Calculated substitution energy, distance to the site's neighbours and change in volume per atom for point defects in crystals that contain titanium

I ran PBE calculations in Quantum ESPRESSO for 9 point defects in crystals that contain titanium, and the table collects their substitution energy, distance to the site's neighbours and change in volume per atom.

\begin{tabular}{lrrrrr}
\hline
crystal & crystal structure & defect & substitution energy (eV) & mean distance to neighbours (Å) & change in volume (\%) \\
\hline
Sr3Ti2O7 & I4/mmm & La-doped, cell of 24 atoms & -0.59 & 2.7562 & 0.243 \\
La2TiPbO6 & R-3 & Bi-doped, cell of 40 atoms & 7.20 & 2.2368 & 4.603 \\
TiNb3Al2C2 & P3m1 & B-doped, cell of 32 atoms & 0.83 & 2.1936 & 0.710 \\
Ti6Al16Ir7 & Fm-3m & Nb-doped, cell of 29 atoms & 0.02 & 3.0733 & -0.029 \\
SrCaTi2O6 & I-42m & Ba-doped, cell of 40 atoms & 0.62 & 2.8159 & 1.089 \\
Ba2TiNbO6 & P4/mmm & La-doped, cell of 30 atoms & -0.43 & 2.8324 & -0.636 \\
Ti & hcp & Sc-doped, cell of 36 atoms & 0.22 & 2.9585 & 0.857 \\
TiO2 & Fd-3m & Ge-doped, cell of 24 atoms & 4.35 & 1.7554 & -1.610 \\
HfTiH4 & R-3m & V-doped, cell of 24 atoms & 1.16 & 1.9035 & -1.497 \\
\hline
\end{tabular}

On the whole, distance to the site's neighbours falls as substitution energy rises in this table, with some exceptions. One exception is Sc-doped Ti: its substitution energy is higher than that of La-doped Sr3Ti2O7 (0.22 eV against -0.59 eV), yet its distance to the site's neighbours is larger (2.9585 Å against 2.7562 Å).